### Computed Drude plasma energy and lattice parameter a for a set of crystals of space group I4mm

For 11 crystals of space group I4mm I computed the Drude plasma energy and lattice parameter a with r2SCAN in VASP 6.6.1. The table gives the results.

```
crystal,Drude plasma energy (eV),a (Å)
HfTaNbN3,7.58,3.13
HfTiNbN3,7.12,3.11
ZrHfTiN3,6.79,3.16
Zr2NbCN2,6.50,3.23
Ti2MoCN2,6.24,3.03
WSiC,6.14,2.96
HfTiSnN3,5.91,3.15
Ti2VCN2,5.41,2.98
NbMo2CN2,5.04,3.03
HfWSi,3.62,3.33
WSiGe,2.61,3.27
```

Across these crystals, the Drude plasma energy shows no clear dependence on the lattice parameter a. The mean Drude plasma energy is 4.12 eV for the 3 crystals that contain silicon and 6.32 eV for the remaining ones.